Computed surface energy, mean nearest-neighbour distance, minimum direct gap and ionisation energy of films with (010) faces

The following values are calculated, not measured: surface energy, mean nearest-neighbour distance, minimum direct gap and ionisation energy for 10 films with (010) faces, obtained with PBEsol in VASP.

```
crystal,crystal structure,film,surface energy (J/m²),mean nearest-neighbour distance (Å),minimum direct gap (eV),ionisation energy (eV)
MgPbS2(010),Pmmn,14.2 Å,0.23,2.652,1.549,4.587
GaAlSb2(010),Pmc2_1,15.0 Å,0.55,2.641,0.660,4.630
Cd3TeSeS(010),Cm,8.7 Å,0.31,2.554,1.482,5.647
Cd3Se2S(010),Cmc2_1,7.4 Å,0.32,2.517,1.410,5.778
AlGaIn3P5(010),Imm2,6.0 Å,0.82,2.434,0.695,5.198
ZrHfO4(010),P2_1/m,7.2 Å,1.14,2.006,3.562,5.853
ZnGeN2(010),Pna2_1,6.4 Å,1.78,1.843,1.734,6.008
TaAlO4(010),Pbcn,5.6 Å,0.96,1.802,4.427,7.552
AlBN2(010),Pmc2_1,5.0 Å,2.81,1.635,1.954,5.234
CaCd2C3N6(010),C2/m,5.3 Å,0.49,1.479,2.613,5.270
```

GaAlSb2(010) shows the smallest minimum direct gap (0.660 eV), and TaAlO4(010) the largest (4.427 eV). Crystals with a larger mean nearest-neighbour distance tend to have a smaller minimum direct gap, although the trend is not strict. One departure from the trend: MgPbS2(010) has a larger mean nearest-neighbour distance than AlGaIn3P5(010) (2.652 Å versus 2.434 Å), while its minimum direct gap is larger (1.549 eV versus 0.695 eV).